Computed values for crystals of the CsCl type: density and volume per atom

The 9 crystals of the CsCl type in the table below were treated with BLYP+D4 in the unnamed code, and their calculated density and volume per atom are listed. The mean atomic mass is listed for reference. It was not computed. It is fixed by the formula.

| crystal | density (g/cm³) | volume per atom (Å³) | mean atomic mass (u) |
|---|---|---|---|
| CsI | 4.3 | 50.16 | 130 |
| AlNi | 6.1 | 11.61 | 43 |
| TlBr | 6.6 | 35.54 | 142 |
| TiCo | 6.8 | 13.12 | 53 |
| AlRu | 8.0 | 13.27 | 64 |
| PbTe | 8.5 | 32.71 | 167 |
| PbSe | 8.8 | 26.94 | 143 |
| InPd | 10.2 | 18.01 | 111 |
| HfPd | 12.8 | 18.55 | 142 |

The volume per atom and the mean atomic mass tend to rise together in this table. A crystal with a larger volume per atom will most often have a higher mean atomic mass. A few may break the pattern. Here is a case that breaks the rule. CsI has a volume per atom of 50.16 Å³, PbSe one of 26.94 Å³. So the volume per atom is larger for CsI. Its mean atomic mass is 130 u, though, and that is lower than 143 u for PbSe.